### Crystals of space group P-3m1 that contain carbon: density, lattice parameter c and mean nearest-neighbour distance

For 7 crystals of space group P-3m1 that contain carbon, the table gives the density, lattice parameter c and mean nearest-neighbour distance. These are calculated values, obtained with r2SCAN+D3(BJ) in the unnamed code. Unlike the other columns, the mean atomic mass comes from the formula alone and needs no calculation.

```
crystal,density (g/cm³),c (Å),mean nearest-neighbour distance (Å),mean atomic mass (u)
Ti3CN2,5.3,7.352,2.11,30.60
NbV2C3,6.7,7.321,2.11,38.47
Zr2NbC3,7.0,7.999,2.29,51.90
Zr3CN2,7.1,7.977,2.29,52.28
Ta2NbC3,12.3,7.720,2.22,81.81
NbW2C3,13.0,7.606,2.18,82.77
Hf3CN2,13.5,7.869,2.26,95.92
```

Along the series Ti3CN2 2.11 Å, Zr3CN2 2.29 Å, Hf3CN2 2.26 Å, only one element changes, moving down a group of the periodic table, but the mean nearest-neighbour distance neither rises nor falls all the way. The mean nearest-neighbour distance mostly follows the lattice parameter c. Crystals whose lattice parameter c is larger generally show a larger mean nearest-neighbour distance.